This table collects calculated values of band gaps for 11 crystals of two elements. The calculations used r2SCAN as implemented in Quantum ESPRESSO. Before these calculations, the structures were relaxed with PBE+D3(BJ). The mean atomic mass in the table comes from the chemical formula, not from the calculations.

```
crystal,structure,band gap (eV),mean atomic mass (u)
WS2,R3m,0.995,82.7
TaS2,R3m,0.000,81.7
CuBr,wurtzite,1.037,71.7
MoS2,R-3m,0.000,53.4
NbS2,CdI2 type,0.000,52.3
ZrS2,P2_1/c,0.938,51.8
ZrS3,P2_1/m,1.407,46.9
CuCl2,P4/mmm,0.000,44.8
CuCl2,P2_1/c,0.000,44.8
TiS3,P2_1/m,0.553,36.0
SiS2,I-42d,3.253,30.7
```

The mean atomic mass does not follow the band gap in any evident way.